This table collects calculated lattice parameter a and bulk modulus for 6 crystals of space group Imm2 that contain nitrogen, obtained with PBE in CP2K 2026.2. The mean atomic mass is taken from the formula, so it is not an output of the calculations.

| crystal | a (Å) | bulk modulus (GPa) | mean atomic mass (u) |
|---|---|---|---|
| B3PN2 | 2.792 | 257.76 | 15.2 |
| TiMoN2 | 2.816 | 311.68 | 43.0 |
| TaNbN2 | 2.904 | 325.95 | 75.5 |
| Si2N2O | 2.917 | 117.50 | 20.0 |
| AlGaInN3 | 3.298 | 157.12 | 42.3 |
| GaIn2AsN2 | 3.749 | 94.66 | 67.0 |

The bulk modulus of TaNbN2, 325.95 GPa, is the highest value in the table, and that of GaIn2AsN2, 94.66 GPa, is the lowest. The bulk modulus and the lattice parameter a tend to move in opposite directions: a higher bulk modulus usually goes with a smaller lattice parameter a. TaNbN2 goes against this tendency: its bulk modulus is higher than that of B3PN2 (325.95 GPa against 257.76 GPa), yet its lattice parameter a is larger (2.904 Å against 2.792 Å).